**A survey of ionisation energy and minimum direct gap in films with (110) faces**

The table below lists the ionisation energy and minimum direct gap of 14 films with (110) faces, all calculated with PBE in CP2K. The geometries used here come from an earlier relaxation with PBEsol.

| crystal | crystal structure | film | ionisation energy (eV) | minimum direct gap (eV) |
|---|---|---|---|---|
| InBi(110) | zinc blende | 9.5 Å | 4.09 | 0.3 |
| YSc4N5(110) | I4/m | 15.3 Å | 3.86 | 0.3 |
| LaH3(110) | Fm-3m | 7.8 Å | 2.69 | 0.7 |
| Sc3AlInN5(110) | I4mm | 4.5 Å | 3.81 | 0.7 |
| HfSiO4(110) | F-43m | 8.7 Å | 5.83 | 0.8 |
| ScAlN2(110) | P4/mmm | 6.4 Å | 3.64 | 1.3 |
| Si3Ge(110) | Pmn2_1 | 10.4 Å, H-capped | 4.93 | 1.6 |
| ZnS(110) | zinc blende | 17.1 Å | 6.03 | 2.4 |
| NbBO4(110) | I4_1/amd | 6.6 Å | 7.91 | 2.8 |
| Ta2O5(110) | Cmmm | 3.7 Å | 6.76 | 2.9 |
| Rb4HCl3(110) | P4/mmm | 6.5 Å | 3.97 | 3.2 |
| Si2N2O(110) | Cmc2_1 | 9.4 Å | 6.82 | 4.1 |
| NaCl(110) | rock salt | 11.9 Å | 6.30 | 4.3 |
| NaLiCl2(110) | P4/mmm | 5.4 Å | 7.00 | 5.5 |

As a rule, crystals with a larger minimum direct gap also tend to have a higher ionisation energy, though the tendency is not strict. The tendency breaks down for ScAlN2(110) and InBi(110): ScAlN2(110) has the larger minimum direct gap of the two (1.3 eV against 0.3 eV), yet its ionisation energy (3.64 eV) is lower than that of InBi(110) (4.09 eV). A useful split is between the 3 crystals that contain chlorine and the others. The mean minimum direct gap is 4.3 eV for the former and 1.6 eV for the latter.